### Crystals of two elements: volume per atom and formation energy

Calculated values of volume per atom and formation energy for 9 crystals of two elements follow. Method: r2SCAN+rVV10+SOC. Program: unnamed code.

```
crystal  structure  volume per atom (Å³)  formation energy (eV/atom)
CuAu3         Pmm2                  15.9                       0.012
AgAu3         Pmm2                  17.0                      −0.038
Au3Pd         Pmm2                  16.5                      −0.068
MoTe2          R3m                  25.8                      −0.293
PbSe          Cmcm                  28.4                      −0.543
PbSe     rock salt                  28.7                      −0.569
InI           Cmcm                  36.0                      −0.712
MoSe2     P6_3/mmc                  20.6                      −0.753
SrCl2     fluorite                  28.0                      −2.926
```

Where the volume per atom is larger, the formation energy is mostly lower. PbSe (Cmcm) and MoSe2 run against the tendency. PbSe (Cmcm) has the larger volume per atom, 28.4 Å³ against 20.6 Å³, yet the higher formation energy, −0.543 eV/atom against −0.753 eV/atom. Similar volume per atom does not imply similar formation energy: PbSe (Cmcm) and SrCl2 have 28.4 Å³ and 28.0 Å³ but −0.543 eV/atom and −2.926 eV/atom.